Calculated change in volume per atom, distance to the site's neighbours and density of states near the Fermi level of point defects in crystals that contain nitrogen

The table lists change in volume per atom, distance to the site's neighbours and density of states near the Fermi level for 7 point defects in crystals that contain nitrogen, calculated with r2SCAN in the unnamed code.

```
crystal     crystal structure                                              defect  change in volume (%)  mean distance to neighbours (Å)  DOS within 0.4 eV of the Fermi level (states/eV per atom)
Ga2In2AsN3                R3m                          Zn-doped, cell of 32 atoms                  -2.2                           2.0835                                                      0.062
NbN                   WC type                          Mo-doped, cell of 36 atoms                  -0.5                           2.2094                                                      0.085
TiN                 rock salt                          Ce-doped, cell of 32 atoms                   4.6                           2.2723                                                      0.414
Hf2TiN3                P2_1/m                                              25% Zr                   0.6                           2.2744                                                      0.354
ZrN                 rock salt                           Y-doped, cell of 32 atoms                   1.1                           2.3471                                                      0.309
HfN                 rock salt                          Ce-doped, cell of 32 atoms                   2.2                           2.3900                                                      0.336
Al3AsN2                 I-4m2  11.1% Se, −0.75% biaxial strain in the (001) plane                   0.3                           2.3950                                                      0.083
```

Ce-doped TiN has the largest change in volume per atom in the table (4.6 %), and Zn-doped Ga2In2AsN3 has the smallest change in volume per atom (-2.2 %). Crystals with a higher density of states near the Fermi level tend to have a larger change in volume per atom. The tendency fails for Mo-doped NbN compared with Al3AsN2 with 11.1% Se. Its density of states near the Fermi level is higher (0.085 states/eV per atom against 0.083 states/eV per atom), but its change in volume per atom is smaller (-0.5 % against 0.3 %).